## Results for crystals that contain silicon: elastic constants C12

I've put the elastic constants C12 of 14 crystals that contain silicon into the table below. The figures come from PET-OMat-S calculations run in UPET. I worked out the mean atomic mass from each formula, so it isn't a product of the calculations.

```
crystal	structure	C12 (GPa)	mean atomic mass (u)
Ir4SiGe	P-6m2	376.8	144.93
Co2Pt2SiGe	P-6m2	320.0	101.46
ZnSiO3	R3c	176.5	28.29
ZrTaCoSi2	I-4m2	144.6	77.46
Ta4V6SiSn	P-3m1	127.9	98.02
TiMoSiC	R3m	121.7	45.98
Ti2PtSi2	P4/mbm	121.5	69.40
ZrNiSi2	P4/mmm	114.8	51.52
Hf2SiC	R-3m	107.4	99.27
MgCo6Si6	P6/mmm	104.7	42.03
Mn4Co2SiSn	P-4m2	88.2	60.55
TaSiSn	P3_212	78.1	109.25
HfSiS	P4/nmm	76.0	79.55
Si14SnC	P-42m	59.3	32.74
```

As far as this table goes, knowing the elastic constant C12 of a crystal tells you little about its mean atomic mass. Ir4SiGe has the highest elastic constant C12 in the table, at 376.8 GPa, and Si14SnC the lowest, at 59.3 GPa.